### Calculated band gap, lattice parameter b, formation energy and lattice parameter a for crystals of space group Pmm2

For 6 crystals of space group Pmm2, the band gap, lattice parameter b, formation energy and lattice parameter a were calculated at the SCAN level using GPAW 26.7.0. The results are collected in the following table.

| crystal | band gap (eV) | b (Å) | formation energy (eV/atom) | a (Å) |
|---|---|---|---|---|
| LuZrHf2 | 0.0 | 5.0807 | 0.03 | 3.2397 |
| Al3BSb2As2 | 0.2 | 4.0064 | -0.09 | 3.9933 |
| Al3InSb2As2 | 0.7 | 4.2568 | -0.33 | 4.2354 |
| AlGa5As4P2 | 1.4 | 3.9667 | -0.43 | 3.9665 |
| ScAgTeS | 0.2 | 4.7791 | -1.06 | 4.2786 |
| YAgTeS | 0.4 | 5.1087 | -1.23 | 4.4080 |

The lattice parameter a is largest for YAgTeS and smallest for LuZrHf2, at 4.4080 Å and 3.2397 Å respectively. In general, the higher the formation energy, the smaller the lattice parameter a, although the trend is not strict. An exception: Al3BSb2As2 has a higher formation energy than AlGa5As4P2 (-0.09 eV/atom and -0.43 eV/atom), but the lattice parameter a of Al3BSb2As2, 3.9933 Å, is larger than that of AlGa5As4P2, 3.9665 Å. The calculations leave open whether each of these crystals can be made. Some exist only on paper.